The table lists surface energy and mean nearest-neighbour distance for 8 films with (010) faces. I calculated every value with PET-OMAD-S, running UPET 0.3.1.

```
crystal,crystal structure,film,surface energy (J/m²),mean nearest-neighbour distance (Å)
LiB2C4(010),Amm2,3.9 Å,3.79,1.52
Ta3CN2(010),Amm2,18.3 Å,3.18,2.07
PtSi(010),Pnma,5.4 Å,1.67,2.38
MgSc2GeO6(010),P2_1/c,8.0 Å,1.52,1.91
MgSiP2(010),Pna2_1,8.1 Å,0.78,2.27
BaLaBi(010),Imm2,7.8 Å,0.40,3.41
PbF2(010),Pnma,9.6 Å,0.36,2.39
BiSbTe4(010),C2/m,6.9 Å,0.35,2.93
```

- LiB2C4(010) has the highest surface energy in the table, at 3.79 J/m², and BiSbTe4(010) the lowest, at 0.35 J/m².
- Where the mean nearest-neighbour distance is larger, the surface energy tends to be lower.
- Against this, Ta3CN2(010) has a larger mean nearest-neighbour distance than MgSc2GeO6(010) (2.07 Å against 1.91 Å), while its surface energy is higher: 3.18 J/m² against 1.52 J/m².